Using GPAW 26.7.0 with r2SCAN, the mean nearest-neighbour distance, elastic constant C44 and Debye temperature were calculated for 11 crystals of three elements. The table shows the results.

| crystal | structure | mean nearest-neighbour distance (Å) | C44 (GPa) | elastic Debye temperature (K) |
|---|---|---|---|---|
| KSnAs | P6_3mc | 2.92 | 17.4 | 224.6 |
| YPdSb | half-Heusler | 2.85 | 50.4 | 292.9 |
| GeSnS2 | P4/mmm | 2.80 | 22.7 | 322.8 |
| GaAgTe2 | P-4m2 | 2.69 | 23.3 | 182.6 |
| Li2ZnGe | F-43m | 2.65 | 64.6 | 437.4 |
| Hg3TeS2 | P3m1 | 2.61 | 9.6 | 139.7 |
| In2AsP | P3m1 | 2.58 | 25.8 | 273.0 |
| ZnCd2Se3 | P3m1 | 2.55 | 15.6 | 204.8 |
| ZnSnAs2 | I-42d | 2.50 | 47.5 | 289.8 |
| Zn2CdSe3 | P3m1 | 2.48 | 20.0 | 239.2 |
| GaBP2 | P-4m2 | 2.12 | 95.5 | 627.0 |

In most cases, a crystal with a higher elastic constant C44 also has a higher Debye temperature. Against this tendency, GaAgTe2 has a higher elastic constant C44 than KSnAs (23.3 GPa against 17.4 GPa) and still a lower Debye temperature (182.6 K against 224.6 K). At the top of the range of elastic constant C44 is GaBP2 with 95.5 GPa. At the bottom is Hg3TeS2 with 9.6 GPa.